Crystals that contain tantalum: computed elastic constant C11 and elastic constant C13

For 10 crystals that contain tantalum, the elastic constant C11 and elastic constant C13 were calculated with PET-OMAD-S using UPET, and the results are collected in the following table.

| crystal | structure | C11 (GPa) | C13 (GPa) |
|---|---|---|---|
| HfTa2CN2 | P3m1 | 459 | 218 |
| TiTaNbN3 | P3m1 | 453 | 250 |
| TaVN | P3m1 | 409 | 183 |
| TaAlN | P4/nmm | 396 | 71 |
| TaC | P6_3/mmc | 336 | 86 |
| Ta3SiC2 | P6_3/mmc | 335 | 214 |
| Li2TaNbO6 | P4/m | 240 | 46 |
| LiTaO3 | R-3 | 223 | 24 |
| TaSi2Ge2C | P3m1 | 154 | 34 |
| YTaS2 | R-3m | 141 | 110 |

A tendency can be seen for the elastic constant C11 to be higher in crystals whose elastic constant C13 is higher. Compared with Li2TaNbO6, YTaS2 has the higher elastic constant C13 (110 GPa against 46 GPa). Even so, its elastic constant C11 is lower: 141 GPa against 240 GPa.

Likewise, Ta3SiC2 has a higher elastic constant C13 than TaAlN (214 GPa versus 71 GPa), while its elastic constant C11 is lower, with 335 GPa for Ta3SiC2 against 396 GPa for TaAlN. Of all the entries, TiTaNbN3 reaches the highest elastic constant C13 and LiTaO3 the lowest elastic constant C13, at 250 GPa and 24 GPa respectively.